### Calculated densities of states near the Fermi level: crystals that contain gallium

Calculated densities of states near the Fermi level are given here for 12 crystals that contain gallium. The method is revPBE, and the program is FLEUR. The crystal structures had been relaxed beforehand with PBE. Mean atomic masses come from the chemical formula alone.

| crystal | structure | mean atomic mass (u) | DOS within 0.2 eV of the Fermi level (states/eV per atom) |
|---|---|---|---|
| GaNiCuAg | F-43m | 75 | 0.44 |
| GaNi | CsCl type | 64 | 0.45 |
| AlGaAsN | P3m1 | 46 | 0.14 |
| GaBSb2 | R3m | 81 | 0.05 |
| Mn4AlGaB4 | C2/m | 36 | 0.53 |
| Al2Ga | I4/mmm | 41 | 0.42 |
| Mn3Zn2Ga | P4/mmm | 61 | 0.66 |
| AlGaAsN | R3m | 46 | 0.15 |
| AlGa | P-3m1 | 48 | 0.40 |
| GaNiCuPd | F-43m | 75 | 0.54 |
| Ga6AgAu | R-3m | 90 | 0.35 |
| GaNiCuAu | F-43m | 97 | 0.46 |

At 0.66 states/eV per atom, Mn3Zn2Ga has the highest density of states near the Fermi level in the table. At the other end stands GaBSb2, with 0.05 states/eV per atom. In this table the mean atomic mass and the density of states near the Fermi level show no clear relation.